# Crystals of space group Cm: minimum direct gaps

For 9 crystals of space group Cm we tabulate the minimum direct gaps. These are computed results, obtained with PBE+rVV10L using VASP. The geometries used here come from an earlier relaxation with PBE+D3(BJ). The mean atomic mass in the table is not a calculated result. It follows directly from the chemical formula.

```
crystal,mean atomic mass (u),minimum direct gap (eV)
YBi2SbS6,82,1.1
BiSbS3,85,0.6
GaInSe2,86,0.4
WMo2S6,63,1.0
SnSeS,77,0.9
WMoSe2S2,84,1.1
Hf2Se3S,104,0.4
Sc2Bi2Te3Se3,113,0.4
VInN2Cl2,44,1.5
```

As a general trend, a crystal with a higher mean atomic mass tends to have a smaller minimum direct gap. One case running against this is WMoSe2S2, whose mean atomic mass (84 u) exceeds that of SnSeS (77 u) while its minimum direct gap (1.1 eV) is larger than that of SnSeS (0.9 eV).